### Calculated volume per atom and minimum direct gap of crystals of space group Amm2

Below are volume per atom and minimum direct gap of 9 crystals of space group Amm2, calculated with LDA using the unnamed plane-wave code. The column of mean atomic mass is taken from the formulas alone.

| crystal | mean atomic mass (u) | volume per atom (Å³) | minimum direct gap (eV) |
|---|---|---|---|
| Cs2Nb2I3Br3 | 107 | 32.34 | 0.86 |
| TaPb2BiO6 | 90 | 15.93 | 1.59 |
| La2I3Cl3 | 96 | 29.55 | 1.73 |
| La2I3Br3 | 112 | 32.11 | 1.74 |
| La2I3F3 | 89 | 27.44 | 1.90 |
| BaSrTi2O6 | 42 | 11.85 | 2.19 |
| BaTiO3 | 47 | 12.27 | 2.20 |
| NaTaO3 | 50 | 12.01 | 3.13 |
| LiTaO3 | 47 | 11.93 | 3.48 |

Minimum direct gap ranges from 0.86 eV for Cs2Nb2I3Br3 up to 3.48 eV for LiTaO3. Crystals with a larger volume per atom mostly have a smaller minimum direct gap. La2I3Br3 and TaPb2BiO6 go against this: La2I3Br3 has the larger volume per atom of the two (32.11 Å³ against 15.93 Å³), yet its minimum direct gap is larger, 1.74 eV against 1.59 eV. Averaged over the 3 crystals that contain tantalum, the minimum direct gap is 2.73 eV. The remaining crystals average 1.77 eV.

Since LDA usually gives slightly smaller volumes than measured, its densities are slightly too high. Whether each of these crystals can be made is not settled by such calculations, and some of them exist only on paper.